# Calculated lattice parameter b and density, crystals of space group C222 that contain oxygen

The table below lists the lattice parameter b and density of 9 crystals of space group C222 that contain oxygen, all calculated with CHGNet 0.3.0 in the chgnet package.

| crystal | b (Å) | density (g/cm³) |
|---|---|---|
| TiV3O8 | 9.67 | 3.94 |
| ZrHfMo2O8 | 10.64 | 5.78 |
| ZrHfTa2O8 | 10.33 | 7.56 |
| HfTi3O8 | 9.94 | 5.05 |
| HfTiV2O8 | 10.05 | 5.15 |
| TiSi2O6 | 9.49 | 2.30 |
| ZrHfSi2O8 | 9.91 | 5.41 |
| ZrSi2O6 | 9.99 | 2.55 |
| Ti3NbO8 | 9.79 | 4.13 |

A larger lattice parameter b tended to go with a higher density in this table. Against this tendency, the density of ZrSi2O6 (2.55 g/cm³) was lower than that of ZrHfSi2O8 (5.41 g/cm³), even though ZrSi2O6 had the larger lattice parameter b (9.99 Å against 9.91 Å).